None of the numbers in this table were measured. They are the maximum atomic spin moment, change in volume per atom and distance to the site's neighbours of 14 point defects in crystals that contain beryllium, computed with r2SCAN in VASP 6.6.1.

| crystal | crystal structure | defect | max. spin moment of an atom (μB) | change in volume (%) | mean distance to neighbours (Å) |
|---|---|---|---|---|---|
| Be2GaCuSe4 | I-42m | Co-doped, cell of 32 atoms | 1.852 | 0.0 | 2.38 |
| BeAg2SnS4 | I-4 | V-doped, cell of 32 atoms | 1.143 | −2.0 | 2.24 |
| BeCo | CsCl type | Cu-doped, cell of 32 atoms | 0.792 | 2.8 | 2.31 |
| BeF2 | P3_121 | 5.56% O | 0.747 | 0.7 | 1.61 |
| BeTeO4 | I-4 | Au-doped, cell of 30 atoms | 0.518 | 7.8 | 2.11 |
| BeS | zinc blende | Si-doped, cell of 54 atoms | 0.414 | 0.8 | 2.25 |
| BeO | wurtzite | 2.78% P | 0.340 | 3.2 | 1.97 |
| CsBe2BO3F2 | R32 | Cl-doped, cell of 36 atoms | 0.324 | 3.2 | 1.79 |
| BeTe | zinc blende | Si-doped, cell of 54 atoms | 0.316 | 1.8 | 2.74 |
| Zn2BeCd3S6 | P3m1 | Bi-doped, cell of 36 atoms | 0.274 | 1.3 | 2.74 |
| NaBeAs | P6_3/mmc | B-doped, cell of 24 atoms | 0.264 | −1.4 | 2.11 |
| BeCd3SeS3 | R3m | As-doped, cell of 32 atoms | 0.252 | 0.0 | 2.26 |
| BeCd3S4 | P-43m | Sb-doped, cell of 32 atoms | 0.241 | 2.4 | 2.43 |
| BeCdTeSe | P3m1 | 11.1% Sb | 0.217 | 1.0 | 2.38 |

- No crystal here exceeds Au-doped BeTeO4 in change in volume per atom, which reaches 7.8 %, and none falls below V-doped BeAg2SnS4, at −2.0 %.
- In this table, the change in volume per atom and the maximum atomic spin moment show no clear relation to each other.
- Of the crystals in the table, 3 contain oxygen. Their mean change in volume per atom is 4.7 %, against 0.7 % for the others.